### Table of electronic permittivities for crystals of space group P3m1

This table covers 12 crystals of space group P3m1. Its columns give the electronic permittivities. The numbers come from PBE calculations run in Quantum ESPRESSO. The crystal structures were relaxed before these calculations. This was done with another method, PBEsol. The mean atomic mass was not computed by the program. It is simply worked out from the formula.

```
crystal,mean atomic mass (u),electronic relative permittivity
LaYO3,55.2,4.640
AlBN2,16.5,4.837
GaAlN2,31.2,5.077
ScAlN2,25.0,5.848
YAlN2,36.0,6.113
ScGaN2,35.7,6.500
ScInN2,46.9,6.819
YScN2,40.5,7.091
Si3GeC4,25.6,7.263
ScBN2,20.9,7.579
YScInN3,48.5,9.205
YScGaN3,40.9,9.576
```

Next, compare the mean atomic mass with the electronic permittivity. In this table, the two show no clear relation.